Below you will find 9 crystals of space group P-3m1. Their mean nearest-neighbour distance and formation energy were calculated with PBE+D3(BJ), and GPAW was the program used. Keep in mind that the mean atomic mass needs no calculation of this kind, since the formula already fixes it.

```json
[
  {"crystal": "Zr5Se8S2", "mean nearest-neighbour distance (Å)": 2.647, "mean atomic mass (u)": 76.80, "formation energy (eV/atom)": -1.42},
  {"crystal": "ReTeSe", "mean nearest-neighbour distance (Å)": 2.579, "mean atomic mass (u)": 130.93, "formation energy (eV/atom)": 0.06},
  {"crystal": "TaWSe4", "mean nearest-neighbour distance (Å)": 2.563, "mean atomic mass (u)": 113.45, "formation energy (eV/atom)": -0.67},
  {"crystal": "LiMo3Se6", "mean nearest-neighbour distance (Å)": 2.555, "mean atomic mass (u)": 76.86, "formation energy (eV/atom)": -0.53},
  {"crystal": "Ta2ZnS4", "mean nearest-neighbour distance (Å)": 2.473, "mean atomic mass (u)": 79.36, "formation energy (eV/atom)": -1.00},
  {"crystal": "WSeS", "mean nearest-neighbour distance (Å)": 2.452, "mean atomic mass (u)": 98.29, "formation energy (eV/atom)": -0.75},
  {"crystal": "Al2SeS", "mean nearest-neighbour distance (Å)": 2.384, "mean atomic mass (u)": 41.25, "formation energy (eV/atom)": -0.78},
  {"crystal": "ZrSb2H2O6", "mean nearest-neighbour distance (Å)": 1.822, "mean atomic mass (u)": 39.34, "formation energy (eV/atom)": -1.39},
  {"crystal": "ZnAl2SiO6", "mean nearest-neighbour distance (Å)": 1.817, "mean atomic mass (u)": 24.34, "formation energy (eV/atom)": -2.32}
]
```

As a general pattern, the mean atomic mass tends to be higher where the formation energy is higher. Some crystals may not follow it. Exceptions do occur, such as LiMo3Se6 compared with WSeS. With -0.53 eV/atom against -0.75 eV/atom, LiMo3Se6 has the higher formation energy, but its mean atomic mass (76.86 u) is lower than that of WSeS (98.29 u).

If we average separately, the 6 crystals that contain selenium reach a mean formation energy of -0.68 eV/atom, and the rest reach -1.57 eV/atom. A quick scan shows that the formation energy ranges from -2.32 eV/atom for ZnAl2SiO6 up to 0.06 eV/atom for ReTeSe.